# Worked example: density, formation energy and volume per atom of crystals that contain zirconium

Here we look at 9 crystals that contain zirconium. Their density, formation energy and volume per atom, given in the table, come from calculations with MACE-MPA-0 carried out in MACE. The mean atomic mass is fixed by the formula, so it is not among the calculated results. Whether every crystal in the list can be made is not something these calculations reveal, and some of them exist only on paper.

```
crystal	structure	density (g/cm³)	formation energy (eV/atom)	mean atomic mass (u)	volume per atom (Å³)
Zr6Ga2Co	P-62m	6.961	-0.427	82.86	19.76
ZrOs2	P6_3/mmc	15.350	-0.386	157.23	17.01
BaZrNi8Sn2	Cmmm	8.188	-0.140	77.96	15.81
Zr2Ni2SiGe3	Pm	7.168	-0.495	68.23	15.81
Sr3ZrHfO7	I4mm	5.864	-3.347	53.71	15.21
ZrHfC2	Pmmn	9.451	-0.949	73.43	12.90
Zr4WC5	R-3m	8.050	-0.689	60.88	12.56
CeZr3O8	Pm-3m	6.270	-3.479	45.15	11.96
ZrO2	fluorite	5.964	-3.454	41.07	11.44
```

There is a general tendency for the mean atomic mass to be higher in crystals whose formation energy is higher, even if not every pair follows it. A case that runs against it is BaZrNi8Sn2, whose formation energy of -0.140 eV/atom exceeds the -0.427 eV/atom of Zr6Ga2Co, while its mean atomic mass of 77.96 u is lower than the value for Zr6Ga2Co, 82.86 u.